## Degree of spin polarisation near the Fermi level, maximum atomic spin moment and formation energy across crystals that contain chromium

What follows is a table of 20 crystals that contain chromium, each given with its degree of spin polarisation near the Fermi level, maximum atomic spin moment and formation energy. None of these figures was measured: they come from calculations with PBEsol, carried out in CP2K 2026.2.

```
crystal	structure	degree of spin polarisation (%)	max. spin moment of an atom (μB)	formation energy (eV/atom)
Cr2InCuSe6	R3	52.8	3.01	-0.356
HfTiCr2N2	Pm	8.2	1.27	-0.979
MnCrTe2	Pmma	6.3	4.11	-0.155
BaCr2SnO6	P4/mmm	99.7	2.21	-2.004
HfTi2CrN4	Cmmm	0.6	1.92	-1.664
TiCrN2	P4/mmm	7.5	2.51	-1.344
Cr3WSb4	P2/m	26.5	3.37	0.347
Hf3Cr2N5	R-3m	27.4	2.10	-1.535
Cr2AlCuSe6	R3	48.6	3.08	-0.458
NbCr2AlS6	R3	32.3	2.94	-0.928
ZrHf2Cr2N5	R3m	20.5	2.60	-1.465
Cr2GaCuSe6	R3	51.6	2.97	-0.370
NbCr2AlSe6	R3	19.8	3.12	-0.603
ScCr2CuSe6	R3	43.1	3.00	-0.693
BaYCrCuO5	P4mm	77.9	2.77	-2.386
NbCr2AlTe6	R3	3.5	3.22	-0.223
ZrCrN2	P4/mmm	33.8	3.16	-1.276
Cr2SeS	P3m1	99.9	4.16	-0.213
ZrTi2CrC4	C2/m	46.1	1.73	-0.600
CrCdTe2	R3m	100.0	4.32	-0.056
```

In this table, the degree of spin polarisation near the Fermi level and the maximum atomic spin moment show no clear relation to each other. The highest degree of spin polarisation near the Fermi level in the table belongs to CrCdTe2 (100.0 %), the lowest to HfTi2CrN4 (0.6 %). For the 6 members of the table that contain nitrogen, the mean degree of spin polarisation near the Fermi level comes to 16.3 %. The other crystals reach a mean of 50.6 %.